Here are 7 crystals of space group Pmm2 with their volume per atom and formation energy. The values come from PBE calculations run in the unnamed plane-wave code.

| crystal | volume per atom (Å³) | formation energy (eV/atom) |
|---|---|---|
| Zn3Ag3Pb2 | 20.9 | 0.0685 |
| Zn3Ag3Sn2 | 19.5 | 0.0534 |
| Zn3Ag3Ge2 | 17.2 | 0.0996 |
| PtIr2RuSi8 | 15.7 | -0.4400 |
| HfTi3Si4 | 15.6 | -0.4904 |
| TaNbAl4Co6 | 12.8 | -0.4246 |
| HfTa3W2N6 | 10.8 | -0.6555 |

As a rule, a larger volume per atom goes along with a higher formation energy in this table, though it doesn't hold for every pair. Zn3Ag3Pb2 and Zn3Ag3Ge2 go against it. The volume per atom of Zn3Ag3Pb2 is larger than that of Zn3Ag3Ge2 (20.9 Å³ and 17.2 Å³), but the formation energy of Zn3Ag3Pb2 is lower: 0.0685 eV/atom compared with 0.0996 eV/atom. Look at Zn3Ag3Ge2 0.0996 eV/atom, Zn3Ag3Sn2 0.0534 eV/atom, Zn3Ag3Pb2 0.0685 eV/atom: one element changes down a group, but there is no steady rise or fall in the formation energy. Volumes from PBE are typically slightly too large, so the densities are slightly underestimated.